In the table that follows, 12 crystals of four elements are listed together with their effective hole mass and effective electron mass. These values were not measured but calculated, with r2SCAN in GPAW 26.7.0. All structures used here had first been relaxed with rev-vdW-DF2. The mean atomic mass was not a result of the calculations. It followed directly from the formula.

```
crystal,hole mass (mₑ),mean atomic mass (u),electron mass (mₑ)
WMoTe2Se2 (P-6m2),1.0,115,0.466
AuBiNF (P3m1),1.4,110,0.442
SnPbSeS (Pm),0.3,109,0.223
WMo3Te6S2 (Pm),1.6,108,0.621
ScGe2SbTe5 (P3m1),0.1,106,0.186
Sn4Te2SeS (Pm),0.2,105,0.211
Ge2BiSbSe5 (P3m1),0.1,97,0.166
WMoSe2S2 (P-6m2),0.8,84,0.436
Ge8Te2Se5S (Pm),0.4,79,0.249
CuBiNF (P3m1),2.3,76,0.764
Ge4TeSeS2 (Pm),0.3,70,0.323
AlB3PN3 (Imm2),0.6,17,0.531
```

For the 3 crystals that contain nitrogen, the mean effective hole mass was 1.4 mₑ. For the rest of the table it was 0.5 mₑ. The effective hole mass and the effective electron mass went largely together: a larger effective hole mass usually came with a larger effective electron mass. An exception was found in AuBiNF and AlB3PN3. Although the effective hole mass was larger for AuBiNF (1.4 mₑ) than for AlB3PN3 (0.6 mₑ), the effective electron mass of AuBiNF was smaller: 0.442 mₑ against 0.531 mₑ.